For 13 point defects in crystals that contain oxygen, the table gives the gap between filled and empty levels and distance to the site's neighbours. These are calculated values, obtained with HSE06 in VASP.

```
crystal   crystal structure                      defect  gap between filled and empty levels (eV)  mean distance to neighbours (Å)
Sr2TiO4              I4/mmm                    12.5% Se                                     3.236                             3.03
SrO2                   Cmcm                      25% Ba                                     4.360                             2.65
Li3NbO4               I-43m   S-doped, cell of 32 atoms                                     4.556                             2.40
Ba3Nb2O8               R-3m                     12.5% S                                     5.085                             2.32
CuScO2             P6_3/mmc  Se-doped, cell of 32 atoms                                     3.206                             2.27
AlAgO2             P6_3/mmc                     6.25% S                                     2.797                             2.26
MgAl2O4                Cmcm                     6.25% S                                     5.475                             2.22
YGaO3                P6_3cm  Sn-doped, cell of 30 atoms                                     0.000                             2.12
ZrO2               P4_2/nmc  Pb-doped, cell of 24 atoms                                     4.339                             2.08
Ta2O5                  Cmmm                      25% Bi                                     2.580                             2.06
WO3                  P4/nmm                      25% Bi                                     0.000                             2.03
SiO2                 rutile                     12.5% H                                     0.000                             1.92
HfO2               P4_2/nmc                       25% V                                     2.666                             1.81
```

There is a general tendency for a larger distance to the site's neighbours to go with a larger gap between filled and empty levels. Do not expect it to hold for every pair. There are exceptions, Sr2TiO4 with 12.5% Se among them. Its distance to the site's neighbours (3.03 Å) is larger than that of MgAl2O4 with 6.25% S (2.22 Å), while its gap between filled and empty levels (3.236 eV) is smaller than that of MgAl2O4 with 6.25% S (5.475 eV). A similar distance to the site's neighbours does not guarantee a similar gap between filled and empty levels. Compare Sn-doped YGaO3 (2.12 Å, 0.000 eV) with Pb-doped ZrO2 (2.08 Å, 4.339 eV).